### Calculated Grüneisen parameter and Poisson's ratio of crystals of space group R3m

Each row is one of 15 crystals of space group R3m. The columns give the Grüneisen parameter and Poisson's ratio. These were calculated in Quantum ESPRESSO with PBEsol.

```
crystal,Grüneisen parameter at 300 K,Poisson's ratio
YScN2,0.739,0.38
CdHgS2,0.419,0.38
MgHgS2,0.336,0.37
MgCdS2,0.490,0.36
ZnHgS2,0.560,0.35
MgCdTe2,0.470,0.35
CdZnS2,0.676,0.35
ZnCdSeS,0.685,0.34
ZnCdTeSe,0.751,0.34
ZnCdTe2,0.754,0.33
MgGeN2,0.918,0.28
Al2AsP,0.541,0.27
RbBrO3,1.583,0.24
RbIO3,1.681,0.23
GaBAs2,0.864,0.22
```

The Poisson's ratio and the Grüneisen parameter tend to move in opposite directions. A higher Poisson's ratio mostly goes with a smaller Grüneisen parameter. The tendency does not hold for YScN2 and MgCdTe2. The Poisson's ratio of YScN2 is higher (0.38, against 0.35 for MgCdTe2). Its Grüneisen parameter is larger (0.739, against 0.470).